Each row of the table below is one of 10 crystals of space group P3m1. The columns give the longitudinal speed of sound and elastic constant C33, which we calculated with PW91 in SIESTA.

| crystal | longitudinal speed of sound (km/s) | C33 (GPa) |
|---|---|---|
| GaAlSb2 | 4.25 | 102 |
| MgCdTe2 | 3.38 | 60 |
| HgCdSe2 | 3.32 | 79 |
| HgCdTe2 | 2.93 | 63 |
| Cd3TeSeS | 3.50 | 74 |
| GaAlN2 | 8.40 | 365 |
| Cd2SeS | 3.79 | 86 |
| SiSn | 4.96 | 117 |
| Mg3TeSeS | 4.57 | 72 |
| CdHgS2 | 3.78 | 92 |

- Of all the crystals, GaAlN2 had the highest longitudinal speed of sound (8.40 km/s), while HgCdTe2 had the lowest (2.93 km/s).
- When we sorted the crystals by longitudinal speed of sound, the elastic constant C33 mostly rose along with it: where the longitudinal speed of sound was higher, the elastic constant C33 was usually higher too.
- The trend did not hold for every pair. Mg3TeSeS had the higher longitudinal speed of sound (4.57 km/s against 3.78 km/s), yet its elastic constant C33 (72 GPa) was lower than that of CdHgS2 (92 GPa).
- We split the table into two groups. The 6 crystals that contain cadmium had a mean longitudinal speed of sound of 3.45 km/s, and the rest had a mean of 5.54 km/s.